The table below lists the density of states near the Fermi level and work function of 10 films with (111) faces, all calculated with RPBE in GPAW. The crystal structures were relaxed beforehand with PBEsol, a different method from the one used for these values.

| crystal | crystal structure | film | DOS within 0.2 eV of the Fermi level (states/eV per atom) | work function (eV) |
|---|---|---|---|---|
| VNi2Si3(111) | – | 12 Å, V at the surface | 0.563 | 3.7 |
| CoSi2(111) | fluorite | 15.3 Å | 0.466 | 5.0 |
| Ru(111) | fcc | 4.3 Å | 1.468 | 4.9 |
| TaCo3(111) | Cu3Au type | 10.4 Å | 1.323 | 4.8 |
| Al2Pt(111) | antifluorite | 10.2 Å | 0.423 | 4.1 |
| Co(111) | fcc | 10.0 Å | 1.129 | 3.7 |
| NiSi2(111) | – | 12 Å, Si at the surface | 0.300 | 4.5 |
| Fe(111) | bcc | 4.8 Å | 1.367 | 3.8 |
| AlCo3(111) | Cu3Au type | 4.1 Å | 1.080 | 4.2 |
| Ni2CuSi3(111) | – | 12 Å, Cu at the surface | 0.320 | 4.0 |

Knowing the work function of a crystal in this table tells you little about its density of states near the Fermi level.